Here are 8 crystals of space group I4/mmm, each with its maximum atomic spin moment, mean nearest-neighbour distance and formation energy. The numbers come from calculations with PBEsol, run in the unnamed plane-wave code.

```json
[
  {"crystal": "AlFe7", "max. spin moment of an atom (μB)": 2.270, "mean nearest-neighbour distance (Å)": 2.409, "formation energy (eV/atom)": -0.09},
  {"crystal": "Ba2MnCu2Se2O2", "max. spin moment of an atom (μB)": 3.556, "mean nearest-neighbour distance (Å)": 2.388, "formation energy (eV/atom)": -1.43},
  {"crystal": "MnFePt6", "max. spin moment of an atom (μB)": 3.692, "mean nearest-neighbour distance (Å)": 2.730, "formation energy (eV/atom)": -0.25},
  {"crystal": "HoRu2Ge2", "max. spin moment of an atom (μB)": 3.633, "mean nearest-neighbour distance (Å)": 2.577, "formation energy (eV/atom)": -0.63},
  {"crystal": "Co2NiMo2", "max. spin moment of an atom (μB)": 1.088, "mean nearest-neighbour distance (Å)": 2.496, "formation energy (eV/atom)": 0.11},
  {"crystal": "CoCu2Ag", "max. spin moment of an atom (μB)": 1.474, "mean nearest-neighbour distance (Å)": 2.584, "formation energy (eV/atom)": 0.30},
  {"crystal": "CoNi8", "max. spin moment of an atom (μB)": 1.806, "mean nearest-neighbour distance (Å)": 2.435, "formation energy (eV/atom)": -0.01},
  {"crystal": "Fe2NiPd5", "max. spin moment of an atom (μB)": 3.267, "mean nearest-neighbour distance (Å)": 2.666, "formation energy (eV/atom)": -0.05}
]
```

As a rule, the formation energy is lower where the maximum atomic spin moment is larger. MnFePt6 and Ba2MnCu2Se2O2 go against this tendency. MnFePt6 has the larger maximum atomic spin moment, 3.692 μB against 3.556 μB. Yet its formation energy is higher, −0.25 eV/atom against −1.43 eV/atom.